### Surface energy and mean nearest-neighbour distance of films that contain oxygen

Each of the 7 films that contain oxygen in this table has its surface energy and mean nearest-neighbour distance from a PET-OMat-S calculation run in UPET.

```
crystal         crystal structure    film  surface energy (J/m²)  mean nearest-neighbour distance (Å)
Na2CoRuO4(010)               C2/m   7.6 Å                   1.14                                2.055
YScO3(100)                   Pnma  11.5 Å                   1.18                                2.095
TiCrO4(100)                  Cmmm  12.7 Å                   0.55                                1.867
TiO2(100)                    C2/m   5.8 Å                   0.38                                1.857
SiO2(100)                  rutile  10.6 Å                   1.00                                1.749
Ti2O(10-10)             CdI2 type  12.9 Å                   2.14                                2.101
Ta2ZnO6(001)             P4_2/mnm  13.7 Å                   1.67                                1.928
```

In most rows, surface energy and mean nearest-neighbour distance move together: a higher surface energy usually comes with a larger mean nearest-neighbour distance. One pair that goes against it is SiO2(100) and TiCrO4(100). Although SiO2(100) has the higher surface energy, 1.00 J/m² compared with 0.55 J/m², its mean nearest-neighbour distance of 1.749 Å is smaller than the 1.867 Å of TiCrO4(100). Of all the crystals listed, Ti2O(10-10) has the largest mean nearest-neighbour distance (2.101 Å) and SiO2(100) the smallest mean nearest-neighbour distance (1.749 Å).